Listed here are the mean nearest-neighbour distance, elastic constant C13 and maximum zone-centre phonon frequency without LO shift of 10 crystals that contain tin. All values were obtained from SevenNet-l3i5+D3(BJ) calculations run in SevenNet.

```
crystal,mean nearest-neighbour distance (Å),C13 (GPa),"max. phonon at Γ, no LO shift (cm⁻¹)"
SnSb2Te2Se2 (R3m),2.924,34.81,183.6
SnSe2 (CdI2 type),2.729,16.79,216.5
TiSn2Se3S3 (P3m1),2.582,15.85,317.3
ZnSnSe2 (R3m),2.554,21.53,234.8
WSnS4 (P-6m2),2.503,16.54,412.4
CdSnO3 (R32),2.129,98.26,611.0
MgCdSn2O6 (R3),2.081,82.23,615.2
HfZn2SnO6 (R3),2.014,118.19,712.8
Zn2GeSnO6 (R3),1.955,118.68,679.1
Zn4SiSnO8 (I-4),1.847,96.29,836.3
```

The lowest maximum zone-centre phonon frequency without LO shift is obtained for SnSb2Te2Se2 (183.6 cm⁻¹) and the highest maximum zone-centre phonon frequency without LO shift for Zn4SiSnO8 (836.3 cm⁻¹). Where a crystal has a larger mean nearest-neighbour distance than another, its maximum zone-centre phonon frequency without LO shift is in most cases lower. An exception is found for TiSn2Se3S3 and ZnSnSe2: TiSn2Se3S3 has the larger mean nearest-neighbour distance of the two (2.582 Å against 2.554 Å), yet its maximum zone-centre phonon frequency without LO shift is higher (317.3 cm⁻¹ against 234.8 cm⁻¹). A mean maximum zone-centre phonon frequency without LO shift of 690.9 cm⁻¹ is obtained for the 5 crystals that contain oxygen, compared with 272.9 cm⁻¹ for the others.